### Crystals that contain phosphorus compared by density and volume per atom

Using VASP 6.6.1, the density and volume per atom of 12 crystals that contain phosphorus were calculated with GAM. The results are set out in the table below.

\begin{tabular}{lrr}
\hline
crystal & density (g/cm³) & volume per atom (Å³) \\
\hline
Al5Sb3P2 (R3m) & 3.542 & 26.355 \\
Cd2GeSnAsP3 (P1) & 4.703 & 25.775 \\
Ga6Sb2AsP3 (P3m1) & 4.617 & 24.870 \\
Cd2Ge2AsP3 (C2) & 4.614 & 24.201 \\
SiPbP2 (I-42d) & 5.207 & 23.695 \\
SrCa2PN (P4/mmm) & 3.021 & 23.386 \\
IrGeP (Pmn2\_1) & 10.213 & 16.032 \\
TiP (rock salt) & 4.469 & 14.647 \\
Mg3PN (Pm-3m) & 2.676 & 14.630 \\
AlGaPN (I-4m2) & 4.517 & 13.023 \\
Al3GaP2N2 (I4/mmm) & 3.975 & 12.564 \\
CuPN2 (I-42d) & 5.065 & 10.044 \\
\hline
\end{tabular}

The volume per atom and the density of these crystals do not appear to be related in any clear way. Mean atomic mass in u, divided by volume per atom in Å³ and multiplied by 1.6605, gives the density of the crystal in g/cm³. Among the crystals listed, 3 contain germanium. Their density averages 6.510 g/cm³, compared with 4.121 g/cm³ for the others.